The lattice parameter c, band gap and volume per atom reported here for 8 crystals of space group R3 that contain selenium are calculated values. They were obtained with VASP 6.6.1, using r2SCAN+rVV10.

```
crystal      c (Å)  band gap (eV)  volume per atom (Å³)
Co2P2Se3S3   18.44           0.00                 18.98
Ni2As2Se3S3  18.41           0.00                 19.67
Ni2P2Se3S3   19.35           1.30                 19.94
Ni2Sb2Se3S3  19.43           0.00                 21.56
Mn2P2Se3S3   19.69           1.70                 21.83
Ni2Bi2Se3S3  19.03           0.00                 21.87
Mg2AsPSe6    20.31           1.92                 24.35
Sn3TeSe5     19.02           0.57                 27.54
```

Where the lattice parameter c is larger, the band gap is mostly larger too. An exception to this trend is Ni2Sb2Se3S3: its lattice parameter c is larger than that of Sn3TeSe5 (19.43 Å vs 19.02 Å), yet its band gap is smaller (0.00 eV vs 0.57 eV). The lattice parameter c is largest for Mg2AsPSe6 (20.31 Å) and smallest for Ni2As2Se3S3 (18.41 Å).